Calculations with PET-MAD-S 1.6 in UPET 0.3.1 gave the formation energy, volume per atom, transverse speed of sound and bulk modulus listed here for 16 crystals that contain silicon.

| crystal | structure | formation energy (eV/atom) | volume per atom (Å³) | transverse speed of sound (km/s) | bulk modulus (GPa) |
|---|---|---|---|---|---|
| Si3CN4 | Pm | -0.49 | 10.6 | 5.93 | 139.9 |
| V2SiC | R-3m | -0.53 | 11.4 | 4.52 | 177.2 |
| Si8GeC3 | Cm | 0.39 | 15.9 | 4.43 | 94.3 |
| Si3Ge2C | Cmc2_1 | 0.10 | 16.7 | 4.37 | 110.1 |
| TaNbW2Si6Ge2 | Pc | -0.27 | 14.3 | 3.99 | 168.4 |
| W2Si3Ge | P4mm | -0.18 | 13.8 | 3.97 | 191.3 |
| WSiGe | Cmcm | -0.06 | 14.2 | 3.71 | 190.0 |
| ZrTaSi2Ge2 | C2 | -0.41 | 16.2 | 3.45 | 135.3 |
| Si5Ge6Sn | C2 | 0.03 | 22.5 | 3.16 | 73.4 |
| Si5Ge6Sn | P3m1 | 0.06 | 22.5 | 3.13 | 72.6 |
| Zr3HfSi4C8 | Cm | -0.17 | 12.8 | 3.10 | 167.4 |
| Si2Ge3Sn | Cmc2_1 | 0.04 | 23.5 | 3.07 | 67.8 |
| ZnCdSi2As4 | I-4 | -0.23 | 22.7 | 2.82 | 66.4 |
| Si5Ge8Pb3 | Pmm2 | 0.16 | 25.0 | 2.41 | 61.3 |
| Cu4SiSn3P8 | C2 | -0.05 | 20.2 | 2.20 | 78.8 |
| K6Au2Si5Ge3 | Pm | -0.23 | 29.5 | 1.77 | 23.3 |

A higher transverse speed of sound tended to go with a smaller volume per atom. One exception was Si3Ge2C: its transverse speed of sound was higher than that of Zr3HfSi4C8 (4.37 km/s against 3.10 km/s), yet its volume per atom was larger (16.7 Å³ against 12.8 Å³). Across the table, the 5 crystals that contain carbon had a mean transverse speed of sound of 4.47 km/s, and the others one of 3.06 km/s.